Effective electron mass, minimum direct gap and effective hole mass for a set of crystals that contain boron

Here we collect calculated values of the effective electron mass, minimum direct gap and effective hole mass for 6 crystals that contain boron. Every value comes from PW91 calculations run in SIESTA 5.4.2. Note for reference: the atomic positions and cells were relaxed with PBEsol before these calculations were run.

```json
[
  {"crystal": "B5SbAs2P2", "structure": "I-4m2", "electron mass (mₑ)": 0.347, "minimum direct gap (eV)": 0.4, "hole mass (mₑ)": 0.3},
  {"crystal": "AlB2PN2", "structure": "P3m1", "electron mass (mₑ)": 0.533, "minimum direct gap (eV)": 1.4, "hole mass (mₑ)": 0.4},
  {"crystal": "AlB2PN2", "structure": "Cm", "electron mass (mₑ)": 0.713, "minimum direct gap (eV)": 1.6, "hole mass (mₑ)": 0.5},
  {"crystal": "AlGaB2N4", "structure": "Amm2", "electron mass (mₑ)": 0.480, "minimum direct gap (eV)": 3.3, "hole mass (mₑ)": 0.6},
  {"crystal": "GaInB2N4", "structure": "I-4", "electron mass (mₑ)": 0.448, "minimum direct gap (eV)": 3.0, "hole mass (mₑ)": 1.1},
  {"crystal": "BaZrB2O6", "structure": "R-3", "electron mass (mₑ)": 1.329, "minimum direct gap (eV)": 4.3, "hole mass (mₑ)": 3.3}
]
```

The minimum direct gap ranges from 0.4 eV for B5SbAs2P2 up to 4.3 eV for BaZrB2O6. The effective hole mass and the minimum direct gap tend to rise together: a larger effective hole mass mostly goes with a larger minimum direct gap. The trend does not hold for GaInB2N4 and AlGaB2N4. Although the effective hole mass of GaInB2N4 is larger (1.1 mₑ against 0.6 mₑ), its minimum direct gap of 3.0 eV is smaller than the 3.3 eV of AlGaB2N4. The 3 crystals that contain phosphorus have a mean minimum direct gap of 1.1 eV, the others a mean of 3.5 eV.